The table summarizes the net spin moment per atom, density, volume per atom and density of states near the Fermi level computed for 10 crystals that contain oxygen, using the PBEsol method as implemented in VASP.

| crystal | net moment per atom (μB) | density (g/cm³) | volume per atom (Å³) | DOS within 0.2 eV of the Fermi level (states/eV per atom) |
|---|---|---|---|---|
| LaRuBi2O6 (R3) | 0.100 | 8.46 | 14.8 | 0.468 |
| SrCoCO2 (P4/mmm) | 0.141 | 5.57 | 11.4 | 0.652 |
| Ce2SbO2 (I4/mmm) | 0.200 | 7.40 | 19.5 | 1.841 |
| Sr2HfRuO6 (C2/m) | 0.200 | 7.21 | 12.7 | 0.268 |
| LaFeRu2O6 (R3) | 0.300 | 7.24 | 11.3 | 0.529 |
| TiCo2PbO6 (R3) | 0.308 | 7.38 | 10.6 | 0.767 |
| NbVO4 (P-4m2) | 0.329 | 5.87 | 9.8 | 0.328 |
| Ba2FeMoO6 (Fm-3m) | 0.400 | 6.67 | 13.0 | 0.191 |
| CrPbO3 (cubic perovskite) | 0.400 | 9.09 | 11.2 | 0.587 |
| Nd2TeO2 (I4/mmm) | 1.200 | 7.52 | 19.8 | 2.656 |

The upper end of the net spin moment per atom range is occupied by Nd2TeO2 (1.200 μB) and the lower end by LaRuBi2O6 (0.100 μB). The density and the net spin moment per atom of the listed crystals do not appear to be correlated in any clear way.